Films that contain iodine compared by work function and surface energy

Each row is one of 14 films that contain iodine, with its calculated work function and surface energy. The method was PBEsol, and the program was VASP 6.6.1.

```
crystal,crystal structure,film,work function (eV),surface energy (J/m²)
Cs2GeI6(111),Fm-3m,6.5 Å,5.545,0.070
Cu2IN(100),C2,9.4 Å,5.497,0.343
SbTe2I(001),Pmma,5.7 Å,5.154,0.275
InAg2IN2(100),I-4m2,8.5 Å,5.070,0.588
YTi2S4I(101),P4/mmm,8.3 Å,4.846,0.119
Cd2As3I(001),C2/c,15.6 Å,4.836,0.577
Co2AsI(11-20),P-6m2,5.4 Å,4.830,0.620
CuTe2I(100),P2_1/c,7.9 Å,4.764,0.572
Au4IN(100),I-4m2,10.8 Å,4.406,0.597
CoNiSbI(11-20),P3m1,7.8 Å,4.399,0.646
Fe2AsI(11-20),P-6m2,3.7 Å,4.286,0.406
FeBiI(100),Pmn2_1,9.3 Å,4.159,0.529
Y3Si2I(11-20),P-3m1,8.3 Å,3.494,1.200
La2Ni2I(11-20),P-6m2,4.1 Å,3.059,0.987
```

Cs2GeI6(111) has the largest work function in the table, 5.545 eV. La2Ni2I(11-20) has the smallest work function, 3.059 eV. Crystals with a larger work function tend to have a lower surface energy. One exception is Co2AsI(11-20). Its work function is larger than that of FeBiI(100), 4.830 eV against 4.159 eV. Yet its surface energy is higher, 0.620 J/m² against 0.529 J/m². Here too the tendency fails. The work function of InAg2IN2(100) (5.070 eV) is larger than that of Fe2AsI(11-20) (4.286 eV), but the surface energy of InAg2IN2(100) (0.588 J/m²) is higher than that of Fe2AsI(11-20) (0.406 J/m²). The work function of YTi2S4I(101) is 4.846 eV, that of Co2AsI(11-20) is 4.830 eV, nearly the same. The surface energy is 0.119 J/m² for YTi2S4I(101) but 0.620 J/m² for Co2AsI(11-20).